**Point defects in crystals that contain copper with their computed change in volume per atom and distance to the site's neighbours**

Listed are 16 point defects in crystals that contain copper together with their change in volume per atom and distance to the site's neighbours. The numbers come from calculations with PBE, run in Quantum ESPRESSO 7.5.

```
crystal      crystal structure                      defect  change in volume (%)  mean distance to neighbours (Å)
GaInCu2O4                 Pnnm                    12.5% Cl                   6.3                           2.5666
Al2CuAg                  P-6m2                      25% In                   4.3                           2.9445
Ba2CuSeO2               P4/mmm  Cl-doped, cell of 24 atoms                   4.0                           2.2452
ZnCuS2                   P-4m2                      25% In                   3.8                           2.4734
Cu5Ag3O4                  P2/m  Pb-doped, cell of 24 atoms                   2.9                           2.4425
Hf2CuSb3                 P-4m2  Pb-doped, cell of 24 atoms                   2.8                           3.0066
ScInCu2O4                P-3m1                      25% Mg                   1.9                           1.9747
InCu4Au3Sn4               P4mm  Cd-doped, cell of 24 atoms                   1.4                           2.9393
NaCuO2                    C2/m                     16.7% F                   1.3                           2.0364
InCuSeS                   P3m1  Zr-doped, cell of 36 atoms                   0.8                           2.4961
CoNiCu                    P3m1                      25% Fe                   0.8                           2.5156
SrCu3Sn4O12               Im-3  Fe-doped, cell of 40 atoms                   0.7                           2.0314
CuIrMo6                 P4/mmm                     16.7% W                   0.4                           2.7956
AlInCu                    Amm2                      25% Hg                   0.0                           3.0874
Co2CuS4                 spinel                     12.5% P                  -0.3                           2.2639
Cu2S3O12                   R-3  Zn-doped, cell of 34 atoms                  -1.0                           2.1067
```

Of all entries, AlInCu with 25% Hg has the largest distance to the site's neighbours (3.0874 Å) and ScInCu2O4 with 25% Mg has the smallest distance to the site's neighbours (1.9747 Å). The distance to the site's neighbours does not appear to depend in any clear way on the change in volume per atom for these crystals. A mean distance to the site's neighbours of 2.2005 Å is found for the 7 crystals that contain oxygen, against 2.7247 Å for the remaining ones.